This table collects calculated values for 9 point defects in crystals that contain arsenic. The properties shown are distance to the site's neighbours and change in volume per atom, and every value comes from PBE+D3(BJ) calculations in SIESTA.

| crystal | crystal structure | defect | mean distance to neighbours (Å) | change in volume (%) |
|---|---|---|---|---|
| In5Sb2As3 | R3m | 20% Pb | 2.79 | 4.408 |
| In2AsP | Cm | 16.7% Sn | 2.66 | 2.728 |
| K2AgAs | Cmcm | 12.5% Sn | 2.71 | 2.143 |
| AlGa2As3 | P3m1 | 4.17% Bi | 2.65 | 1.453 |
| Ga3As2P | Cm | S-doped, cell of 24 atoms | 2.49 | 0.672 |
| GaInAs2 | Cm | 16.7% S | 2.56 | 0.612 |
| Ga3BiAs2 | Cm | 25% Ge | 2.46 | -0.056 |
| AlIn2Sb2As | P3m1 | 12.5% Cd | 2.69 | -0.789 |
| BiAsTe2Se | R3m | 25% P | 2.85 | -2.253 |

The crystal with the largest change in volume per atom is In5Sb2As3 with 20% Pb (4.408 %), and the one with the smallest change in volume per atom is BiAsTe2Se with 25% P (-2.253 %). It is natural to ask whether the distance to the site's neighbours and the change in volume per atom are linked. For the crystals in this table, there is no clear sign that they are.